## Calculated values of densities of states near the Fermi level for crystals that contain platinum

In the table that follows, 13 crystals that contain platinum are listed together with their densities of states near the Fermi level. These values were not measured but calculated, with PW91 in VASP. Relaxation of the crystal structures had been carried out earlier, with PBEsol. The mean atomic mass was not a result of the calculations. It followed directly from the formula.

| crystal | mean atomic mass (u) | DOS within 0.2 eV of the Fermi level (states/eV per atom) |
|---|---|---|
| Ga5PtW2 (P4/mmm) | 114 | 0.536 |
| AuPt3 (C2/c) | 196 | 1.220 |
| NiPdPt2Si4 (Pm) | 83 | 0.261 |
| Zn3Pt3Ge2 (R3m) | 116 | 0.389 |
| Ni2PtRuGe4 (Pm) | 88 | 0.311 |
| CoPt3Si2Ge2 (Pm) | 106 | 0.292 |
| HfPtGe2 (Pmn2_1) | 130 | 0.366 |
| PdPtGe2 (Pmn2_1) | 112 | 0.255 |
| ZnPt3 (Cu3Au type) | 163 | 0.901 |
| Al5PtW2 (P4/mmm) | 87 | 0.520 |
| CoPtSi2 (Pmc2_1) | 78 | 0.226 |
| PtW2Ge5 (P4/mmm) | 116 | 0.762 |
| NiPtSiGe (Pmn2_1) | 89 | 0.290 |

The density of states near the Fermi level ranged from 0.226 states/eV per atom for CoPtSi2 to 1.220 states/eV per atom for AuPt3. Crystals with a higher density of states near the Fermi level tended to have a higher mean atomic mass as well. This did not hold for Al5PtW2 and PdPtGe2. The density of states near the Fermi level of Al5PtW2 was higher (0.520 states/eV per atom against 0.255 states/eV per atom), while its mean atomic mass was lower (87 u against 112 u). For the 4 crystals that contain silicon, the mean density of states near the Fermi level was 0.267 states/eV per atom. For the rest of the table it was 0.584 states/eV per atom.